**Table of density of states near the Fermi level, distance to the site's neighbours and change in volume per atom for iron-doped crystals that contain silicon**

The table lists the density of states near the Fermi level, distance to the site's neighbours and change in volume per atom of 13 iron-doped crystals that contain silicon, as calculated with r2SCAN in the unnamed plane-wave code.

| crystal | crystal structure | defect | DOS within 0.4 eV of the Fermi level (states/eV per atom) | mean distance to neighbours (Å) | change in volume (%) |
|---|---|---|---|---|---|
| Co2Si | Pnma | Fe-doped, cell of 24 atoms | 0.64 | 2.52 | 0.625 |
| TiNiSi2 | Pmmm | Fe-doped, cell of 32 atoms | 0.52 | 2.58 | 0.236 |
| Co3NiSi8 | Cmmm | Fe-doped, cell of 24 atoms | 0.31 | 2.29 | 0.199 |
| TiCoNiSi6 | P3m1 | Fe-doped, cell of 36 atoms | 0.27 | 2.28 | 0.146 |
| AlCo2Si2 | P-3m1 | Fe-doped, cell of 45 atoms | 0.37 | 2.44 | 0.085 |
| TiCoSi | P-62m | Fe-doped, cell of 27 atoms | 0.61 | 2.61 | 0.081 |
| Co3Ni2Si10 | C2/m | Fe-doped, cell of 30 atoms | 0.27 | 2.29 | −0.017 |
| NiSi | Pnma | Fe-doped, cell of 32 atoms | 0.27 | 2.46 | −0.071 |
| ZrNi2Si2 | I4/mmm | Fe-doped, cell of 25 atoms | 0.56 | 2.25 | −0.123 |
| Rh3Si2 | P-3m1 | Fe-doped, cell of 30 atoms | 0.24 | 2.64 | −0.505 |
| WSi2 | I4/mmm | Fe-doped, cell of 27 atoms | 0.11 | 2.58 | −0.882 |
| PtSi | Pnma | Fe-doped, cell of 32 atoms | 0.24 | 2.57 | −1.612 |
| Pt2Si3 | P6_3/mmc | Fe-doped, cell of 30 atoms | 0.27 | 2.35 | −1.882 |

Crystals with a higher density of states near the Fermi level tend to have a larger change in volume per atom as well. The tendency is not followed by Fe-doped ZrNi2Si2 and Fe-doped TiCoNiSi6. Although the density of states near the Fermi level of Fe-doped ZrNi2Si2 is higher (0.56 states/eV per atom against 0.27 states/eV per atom), its change in volume per atom is smaller than that of Fe-doped TiCoNiSi6 (−0.123 % against 0.146 %). Values of change in volume per atom extend from −1.882 %, calculated for Fe-doped Pt2Si3, up to 0.625 %, calculated for Fe-doped Co2Si.